On the maximum zone-centre phonon frequency without LO shift, density of states near the Fermi level and bulk modulus of crystals that contain indium

Calculations with PBEsol in Quantum ESPRESSO yield the maximum zone-centre phonon frequency without LO shift, density of states near the Fermi level and bulk modulus of 10 crystals that contain indium, which the table collects.

```
crystal            max. phonon at Γ, no LO shift (cm⁻¹)  DOS within 0.2 eV of the Fermi level (states/eV per atom)  bulk modulus (GPa)
HfInAu2 (Heusler)                                 128.4                                                      0.311              148.70
InBP2 (R-3m)                                      401.1                                                      0.358               82.05
Li2InRh (F-43m)                                   394.8                                                      0.352               80.16
LiInAgPd (F-43m)                                  343.5                                                      0.327               97.47
LiInO (P4/mmm)                                    367.3                                                      0.153               77.55
TiInAu2 (Heusler)                                 149.4                                                      0.588              144.85
LiIn2Ru (Heusler)                                 348.2                                                      0.493              109.26
InSe (rock salt)                                   99.5                                                      0.480               59.62
In3Te2S (P-3m1)                                   147.5                                                      0.424               53.15
InPd (CsCl type)                                  143.8                                                      0.347              138.49
```

With 0.588 states/eV per atom, TiInAu2 has the highest density of states near the Fermi level of all, while the density of states near the Fermi level of LiInO, 0.153 states/eV per atom, is the lowest in the table. No tendency connects the maximum zone-centre phonon frequency without LO shift with the density of states near the Fermi level among these crystals.